Mean nearest-neighbour distance and shear modulus of crystals of two elements

The mean nearest-neighbour distance and shear modulus in this table come from WC calculations in GPAW and cover 14 crystals of two elements.

| crystal | mean nearest-neighbour distance (Å) | shear modulus (GPa) |
|---|---|---|
| WO3 (ReO3 type) | 1.901 | 131.3 |
| RuAs2 (Pnnm) | 2.439 | 113.3 |
| InAs (wurtzite) | 2.631 | 25.6 |
| MgS (zinc blende) | 2.448 | 17.9 |
| Mg2Pb (antifluorite) | 2.955 | 23.9 |
| CdTe (wurtzite) | 2.803 | 13.9 |
| Mg2Si (antifluorite) | 2.741 | 46.2 |
| OsAs2 (Pnnm) | 2.444 | 127.0 |
| BeTe (wurtzite) | 2.428 | 40.2 |
| Be2C (antifluorite) | 1.877 | 229.5 |
| BP (wurtzite) | 1.954 | 163.9 |
| NbAs (I4_1md) | 2.607 | 94.8 |
| HgTe (wurtzite) | 2.822 | 13.4 |
| PbSe (rock salt) | 3.048 | 29.8 |

Shear modulus ranges from 13.4 GPa for HgTe up to 229.5 GPa for Be2C. On the whole, shear modulus falls as mean nearest-neighbour distance rises in this table, with some exceptions. One exception is Mg2Si: its mean nearest-neighbour distance is larger than that of MgS (2.741 Å against 2.448 Å), yet its shear modulus is higher (46.2 GPa against 17.9 GPa). A further case is PbSe compared with CdTe. Its mean nearest-neighbour distance is larger (3.048 Å versus 2.803 Å), and still the shear modulus comes out higher for PbSe, at 29.8 GPa against 13.9 GPa for CdTe. The mean nearest-neighbour distance hardly separates OsAs2 (2.444 Å) from BeTe (2.428 Å). The shear modulus does: 127.0 GPa against 40.2 GPa. The 3 crystals that contain tellurium have a mean shear modulus of 22.5 GPa. The others average 91.2 GPa.